All values in the table come from r2SCAN calculations in the unnamed code, and they cover the lattice thermal conductivity at 300 K and minimum direct gap of 13 crystals that contain selenium.

```
crystal      structure  lattice thermal conductivity at 300 K (W/(m K))  minimum direct gap (eV)
CdAg2SnSe4       I-42m                                              0.7                      0.2
Zn3Hg3Se2S4       P3m1                                              1.3                      0.6
Zn2Cd2Te3Se       P3m1                                              2.4                      0.7
Zn3HgSeS3         P3m1                                              3.0                      1.3
Cd5Te2Se2S         R3m                                              4.0                      0.5
Cd5Te2Se3          R3m                                              4.2                      0.6
Cd3Te2Se          Imm2                                              4.9                      1.0
MgCd2Se3          P3m1                                              5.6                      1.5
ZnCdTeSe          Pmm2                                              5.9                      1.0
MgZnCd2Se4        Amm2                                              6.2                      1.6
Zn3Cd3Se2S4       P3m1                                              7.7                      1.7
Zn5Te4Se           R3m                                             10.0                      1.2
Zn5Se4S            R3m                                             14.4                      1.9
```

Broadly speaking, a crystal with a larger minimum direct gap also has a higher lattice thermal conductivity at 300 K, but the pattern is not strict. Zn3HgSeS3 doesn't follow this. Its minimum direct gap is larger than that of Cd3Te2Se (1.3 eV against 1.0 eV), yet its lattice thermal conductivity at 300 K, 3.0 W/(m K), is lower than the 4.9 W/(m K) of Cd3Te2Se. Another case is Zn2Cd2Te3Se, which has a larger minimum direct gap than Cd5Te2Se2S (0.7 eV vs. 0.5 eV) and still ends up with a lower lattice thermal conductivity at 300 K: 2.4 W/(m K), compared with 4.0 W/(m K) for Cd5Te2Se2S.